Calculated maximum atomic spin moment, formation energy, mean nearest-neighbour distance and band gap of crystals that contain lithium

Given: the maximum atomic spin moment, formation energy, mean nearest-neighbour distance and band gap of 8 crystals that contain lithium, as calculated with PBE in the unnamed plane-wave code.

| crystal | structure | max. spin moment of an atom (μB) | formation energy (eV/atom) | mean nearest-neighbour distance (Å) | band gap (eV) |
|---|---|---|---|---|---|
| Na4Li2MnCl8 | I4/mmm | 4.4 | -1.69 | 2.67 | 2.47 |
| Na2Li4MnCl8 | I4/mmm | 4.4 | -1.68 | 2.62 | 2.39 |
| NaLi5MnCl8 | Immm | 4.4 | -1.70 | 2.58 | 2.32 |
| Li6MnCl8 | Fm-3m | 4.3 | -1.71 | 2.56 | 2.29 |
| NaLiMgMn3O8 | R3m | 2.5 | -1.94 | 1.94 | 1.12 |
| Li2VO3 | Cc | 0.8 | -2.27 | 1.97 | 0.00 |
| LiTiPbH6 | P4/nmm | 0.5 | 0.15 | 1.90 | 0.00 |
| LiMn4CuS8 | F-43m | 2.4 | -0.68 | 2.30 | 0.00 |

The mean band gap is 2.37 eV among the 4 crystals that contain chlorine and 0.28 eV among the rest. Crystals with a larger band gap mostly have a larger maximum atomic spin moment. As a rule, PBE band gaps are smaller than measured band gaps. Calculations of this kind do not show whether all of these crystals can be made, and some exist only on paper.